Using GFN1-xTB in tblite, we computed the gap between filled and empty levels, outward shift of the neighbours and maximum shift of a host atom of 12 point defects in crystals that contain sulfur. The table summarizes what came out.

| crystal | crystal structure | defect | gap between filled and empty levels (eV) | mean outward shift of neighbours (Å) | max. shift of a host atom (Å) |
|---|---|---|---|---|---|
| W2Mo2Se7S | P3m1 | S-on-W antisite (site 2 of 2), cell of 36 atoms | 0.00 | 0.0 | 0.3 |
| W2Mo2SeS7 | Cm | W vacancy (next to 4 S and 2 Se), cell of 23 atoms | 0.00 | 0.0 | 0.5 |
| W2MoS6 | – | Mo vacancy, sheet, cell of 35 atoms | 0.70 | 0.0 | 0.1 |
| Pt4SeS7 | – | Se-on-S antisite (site 3 of 3), sheet, cell of 36 atoms | 1.39 | 0.0 | 0.0 |
| WSeS | C2/m | S-on-Se antisite (site 1 of 2), cell of 24 atoms | 1.60 | 0.0 | 0.0 |
| W4TeS7 | P3m1 | W vacancy (site 3 of 4), cell of 35 atoms | 0.23 | 0.0 | 0.3 |
| WMoSe2S2 | Pm | W-on-Mo antisite (next to 1 S and 5 Se), cell of 24 atoms | 1.33 | 0.0 | 0.0 |
| NbSeS | – | S-on-Se antisite, sheet, cell of 36 atoms | 0.00 | 0.0 | 0.1 |
| WS2 | P6_3/mmc | S vacancy, +2.4% biaxial strain in the (0001) plane, cell of 23 atoms | 0.21 | -0.1 | 0.1 |
| W3MoS8 | P-6m2 | S vacancy (site 3 of 4), cell of 47 atoms | 0.22 | -0.1 | 0.1 |
| W2MoSe2S4 | P3m1 | Se vacancy (site 1 of 2), cell of 35 atoms | 0.28 | -0.1 | 0.1 |
| PtS | P4_2/mmc | S-on-Pt antisite, −0.75% biaxial strain in the (001) plane, cell of 32 atoms | 0.18 | -0.1 | 0.3 |

In most rows, a larger gap between filled and empty levels is paired with a smaller maximum shift of a host atom. Treat this as a tendency, not a rule. The W vacancy in W4TeS7 and the S-on-Se antisite in NbSeS go against this tendency. The gap between filled and empty levels of the W vacancy in W4TeS7 (0.23 eV) is larger than that of the S-on-Se antisite in NbSeS (0.00 eV), yet its maximum shift of a host atom (0.3 Å) is larger than the maximum shift of a host atom of the S-on-Se antisite in NbSeS (0.1 Å).